**Surface energy, work function and density of states near the Fermi level for a set of films with (100) faces**

Below are surface energy, work function and density of states near the Fermi level for 9 films with (100) faces, as obtained from calculations with PBE in VASP.

\begin{tabular}{lrrrrr}
\hline
crystal & crystal structure & film & surface energy (J/m²) & work function (eV) & DOS within 0.2 eV of the Fermi level (states/eV per atom) \\
\hline
Ni3Mo(100) & Pmmn & 8.5 Å & 2.229 & 4.981 & 1.0 \\
W2MoSi6(100) & C2/m & 7.9 Å & 2.379 & 4.499 & 0.6 \\
NbSiAs(100) & P4/nmm & 7.0 Å & 1.844 & 4.441 & 0.6 \\
CuAgAu2Sn2(100) & Immm & 8.0 Å & 0.630 & 4.369 & 0.4 \\
WMoSi2Ge2(100) & Cmmm & 7.0 Å & 1.856 & 4.306 & 0.7 \\
TiGa3(100) & I4/mmm & 5.7 Å & 1.399 & 4.303 & 0.8 \\
Al4Cu3(100) & C2/m & 17.4 Å & 1.027 & 4.276 & 0.3 \\
NiPb3P4(100) & I-42m & 5.9 Å & 0.206 & 4.196 & 0.7 \\
Hf2VC3(100) & C2/m & 20.3 Å & 1.458 & 3.963 & 0.3 \\
\hline
\end{tabular}

Crystals with a larger work function tend to have a higher surface energy as well. CuAgAu2Sn2(100) and Hf2VC3(100) do not follow this tendency. CuAgAu2Sn2(100) has the larger work function (4.369 eV against 3.963 eV), but its surface energy is lower (0.630 J/m² against 1.458 J/m²).

The largest work function in the table belongs to Ni3Mo(100) (4.981 eV), the smallest to Hf2VC3(100) (3.963 eV). Separating the 3 crystals that contain molybdenum from the others gives mean work functions of 4.595 eV and 4.258 eV, respectively.